## Table of change in volume per atom and maximum gap near the Fermi level for point defects in crystals that contain oxygen

Calculated values of change in volume per atom and maximum gap near the Fermi level are given below for 11 point defects in crystals that contain oxygen. All were obtained with PBE in Quantum ESPRESSO 7.5.

| crystal | crystal structure | defect | change in volume (%) | max. gap near the Fermi level (eV) |
|---|---|---|---|---|
| SiO2 | P3_121 | 16.7% Al | 7.1 | 5.082 |
| ZrO2 | P4_2/nmc | In-doped, cell of 24 atoms | 1.4 | 4.033 |
| BaZrO3 | cubic perovskite | Hf-doped, cell of 35 atoms | −0.2 | 3.225 |
| LaYTa2O8 | P2 | W-doped, cell of 24 atoms | −0.3 | 2.957 |
| ZrHfO4 | Cmmm | Ti-doped, cell of 24 atoms | −2.1 | 2.692 |
| HfZn2O4 | spinel | Sc-doped, cell of 28 atoms | −0.7 | 2.678 |
| HfTi3O8 | P-4m2 | 16.7% Nb | 1.7 | 2.249 |
| KNbO3 | R3m | 14.3% W | −3.0 | 1.620 |
| Ga2O3 | R-3c | 25% Ge | 4.6 | 1.212 |
| MgZn3O4 | Pm-3m | In-doped, cell of 32 atoms | 3.7 | 0.725 |
| W3MoO12 | Pmm2 | V-doped, cell of 32 atoms | −0.3 | 0.467 |

A clear connection between the change in volume per atom and the maximum gap near the Fermi level is not apparent in these data. The largest change in volume per atom in the table is found for SiO2 with 16.7% Al (7.1 %), the smallest for KNbO3 with 14.3% W (−3.0 %).